Each row is one of 18 films that contain copper. The columns hold mean nearest-neighbour distance and surface energy. The values come from SevenNet-0 calculations run in SevenNet.

| crystal | crystal structure | film | mean nearest-neighbour distance (Å) | surface energy (J/m²) |
|---|---|---|---|---|
| Cu2HgI4(101) | I-42m | 5.6 Å | 2.570 | 0.1 |
| TlCu2Te2(101) | I4/mmm | 11.7 Å | 2.725 | 0.1 |
| GaCuSeS(010) | Cc | 3.8 Å | 2.262 | 0.3 |
| Cu2GeSe3(010) | Cc | 17.6 Å | 2.403 | 0.3 |
| LiCuS(11-20) | P6_3/mmc | 3.9 Å | 2.178 | 0.3 |
| CuO(101) | P4_2/mmc | 7.7 Å | 1.881 | 0.6 |
| CuAg2Sn(100) | Pmn2_1 | 9.2 Å | 2.824 | 0.6 |
| La2YCu3O6(110) | C2/m | 10.8 Å | 1.929 | 0.6 |
| InCuO2(11-20) | R-3m | 6.7 Å | 1.910 | 0.7 |
| CuAu3(311) | Cu3Au type | 7.2 Å | 2.595 | 0.9 |
| LaCu2(11-20) | P6/mmm | 6.4 Å | 2.639 | 0.9 |
| Al2CuAg(11-20) | R3m | 5.8 Å | 2.553 | 1.0 |
| Al2NiCu(110) | P4/mmm | 8.3 Å | 2.460 | 1.0 |
| AlGaCu2O4(001) | Pnnm | 4.4 Å | 1.834 | 1.1 |
| Al6CuPt2(100) | I4/mmm | 4.2 Å | 2.483 | 1.1 |
| AlIn2Cu3O6(100) | C2/m | 21.1 Å | 1.903 | 1.5 |
| Al2CoCu(110) | P4/mmm | 4.0 Å | 2.421 | 1.5 |
| NiCu3(11-20) | R-3m | 7.5 Å | 2.440 | 1.6 |

The mean nearest-neighbour distance ranges from 1.834 Å for AlGaCu2O4(001) to 2.824 Å for CuAg2Sn(100). The surface energy does not follow the mean nearest-neighbour distance in any clear way here. Compare La2YCu3O6(110) with AlIn2Cu3O6(100). Their mean nearest-neighbour distances nearly match, at 1.929 Å and 1.903 Å. Their surface energies do not, at 0.6 J/m² and 1.5 J/m².